Table of lattice parameters a for crystals of space group P3m1 that contain sulfur

For 14 crystals of space group P3m1 that contain sulfur, the table gives the lattice parameters a as calculated with r2SCAN+D3(BJ) in GPAW. The mean atomic mass follows from the chemical formula alone and did not need any calculation.

```
crystal	mean atomic mass (u)	a (Å)
ZrTiSeS3	52.37	3.5794
ReWSe2S2	98.69	3.2444
TiReTe2S2	92.23	3.4714
HfPtSe3S	107.09	3.6927
HfTiSe2S2	74.74	3.5911
Zn3HgSe2S2	77.35	3.9636
WSnSeS3	79.62	3.4011
TaNbSeS3	74.83	3.3557
MoSeS	68.99	3.2339
Al2Ga2Se3S	57.80	3.7073
HfWSeS3	89.58	3.3774
TaMoTe2S2	99.37	3.4238
TaNbTe2SeS	106.68	3.5317
SnTeS	92.79	3.8822
```

Comparing the lattice parameter a with the mean atomic mass does not reveal any clear pattern here. The 3 crystals that contain tungsten have a mean lattice parameter a of 3.3410 Å. For the others, the mean is 3.5848 Å.